### Table of net spin moments per atom for crystals that contain strontium

This table gives the net spin moments per atom of 10 crystals that contain strontium. The values come from PBE calculations run in VASP 6.6.1. The column with the mean atomic mass comes from the formula alone.

```
crystal,structure,net moment per atom (μB),mean atomic mass (u)
SrCaIr2O6,Amm2,0.02,60.81
Sr3Ni6As4P2,Immm,0.00,65.11
SrCaRu2O6,Fm-3m,0.35,42.58
BaSr3Mn4O12,P-6m2,0.60,40.60
Ba2SrIrO6,Fm-3m,0.29,65.05
Sr2NiSiGe2,Fddd,0.00,67.88
SrCaFePbO6,F-43m,0.35,48.67
SrCr2As2,I4/mmm,0.00,68.29
Sr2CoNiO5,P4/mmm,0.45,41.43
Sr2NiPd2Bi4,I4/mmm,0.00,142.52
```

The net spin moment per atom mostly falls as the mean atomic mass rises. Crystals with a higher mean atomic mass usually show a smaller net spin moment per atom. Ba2SrIrO6 and SrCaIr2O6 form an exception. The mean atomic mass of Ba2SrIrO6 is 65.05 u, against 60.81 u for SrCaIr2O6. The net spin moment per atom of Ba2SrIrO6 is 0.29 μB, which is larger than the 0.02 μB of SrCaIr2O6. For the 6 crystals that contain oxygen, the net spin moment per atom averages 0.34 μB. For all others it averages 0.00 μB.